For 19 point defects in crystals that contain indium, the maximum shift of a host atom and defect formation energy were computed with SevenNet-0+D3(BJ) in SevenNet. The table shows them.

| crystal | crystal structure | defect | max. shift of a host atom (Å) | defect formation energy (eV) |
|---|---|---|---|---|
| In6As5P | Cm | In-on-As antisite (site 4 of 5), cell of 36 atoms | 0.132 | 1.333 |
| Al4GaInAs2P4 | C2 | Al vacancy (site 4 of 4), cell of 47 atoms | 0.398 | 2.635 |
| In2CS | R3m | C vacancy, cell of 27 atoms | 0.512 | -1.928 |
| In3SbAs2 | Cm | As-on-Sb antisite (site 2 of 2), cell of 24 atoms | 0.171 | -0.282 |
| InSe | P-6m2 | O interstitial, cell of 33 atoms | 0.409 | -1.695 |
| Al2GaIn2N5 | R3m | In-on-Al antisite (site 1 of 2), cell of 30 atoms | 0.219 | 2.653 |
| Al2Ga3InN6 | P3m1 | N vacancy (site 4 of 6), cell of 35 atoms | 0.213 | 3.988 |
| Al2In3P5 | Imm2 | Al vacancy, cell of 29 atoms | 0.391 | 3.464 |
| Al2GaInN4 | P-42m | F interstitial, cell of 33 atoms | 0.167 | -0.228 |
| Al2GaIn2P5 | Pm | P vacancy (site 8 of 10), cell of 39 atoms | 0.671 | 2.473 |
| GaInAsP | R3m | P vacancy, cell of 27 atoms | 0.491 | 1.552 |
| Ga2In2TeSe3 | R3m | Ga interstitial, cell of 33 atoms | 0.421 | 0.413 |
| AlGa2InAsP3 | Pm | As vacancy, cell of 31 atoms | 0.979 | 2.165 |
| Al3In3As5P | Pmm2 | As-on-In antisite (site 2 of 3), cell of 24 atoms | 0.136 | 1.015 |
| GaIn3Se4 | P3m1 | Ga vacancy, cell of 31 atoms | 1.139 | 1.541 |
| Sc7InN8 | Cmmm | N vacancy (site 4 of 4), cell of 31 atoms | 0.128 | 4.088 |
| AlGa10InAs2P10 | P1 | P interstitial, cell of 25 atoms | 0.831 | 0.890 |
| Ga2InN3 | P-3m1 | F interstitial, cell of 25 atoms | 0.907 | 0.347 |
| AlInO3 | R32 | O vacancy (next to 2 Al), cell of 39 atoms | 0.328 | 5.075 |

The Ga vacancy in GaIn3Se4 has the largest maximum shift of a host atom in the table (1.139 Å). The smallest maximum shift of a host atom belongs to the N vacancy in Sc7InN8 (0.128 Å). The maximum shift of a host atom does not follow the defect formation energy in any clear way in this set. Of the crystals, 11 contain gallium. Their mean maximum shift of a host atom is 0.585 Å, that of the others 0.276 Å. All defects here are neutral. Their energies refer to atoms exchanged with the pure elements.